The table below lists the minimum direct gap, mean nearest-neighbour distance and ionisation energy of 8 films that contain calcium. All values were calculated with r2SCAN in the unnamed code.

```
crystal	crystal structure	film	minimum direct gap (eV)	mean nearest-neighbour distance (Å)	ionisation energy (eV)
CaF2(111)	fluorite	15.7 Å	7.84	2.3472	8.5
Sr3Ca2PbCl12(11-20)	–	8 Å, Ca at the surface	4.58	2.8920	6.4
Ca6Pb4S5F10(11-20)	–	10 Å, Pb at the surface	2.64	2.3798	5.2
BaSr2CaO4(11-20)	–	8 Å, Ca at the surface	2.46	2.3505	3.5
CaC2(001)	I4/mmm	12.7 Å	2.05	1.6827	6.3
CaCuP(11-20)	P6_3/mmc	4.0 Å	1.22	2.4022	3.8
BaSrCa2Sb2O(100)	I4mm	9.6 Å	0.52	2.7421	2.6
Sr2Ca2BiSbO(100)	I4mm	9.5 Å	0.27	2.7284	2.7
```

The ionisation energy ranged from 2.6 eV for BaSrCa2Sb2O(100) to 8.5 eV for CaF2(111). I found that a larger minimum direct gap usually went together with a higher ionisation energy. The trend was broken by Ca6Pb4S5F10(11-20) and CaC2(001): although the minimum direct gap of Ca6Pb4S5F10(11-20) (2.64 eV) was larger than that of CaC2(001) (2.05 eV), its ionisation energy (5.2 eV) was lower than that of CaC2(001) (6.3 eV).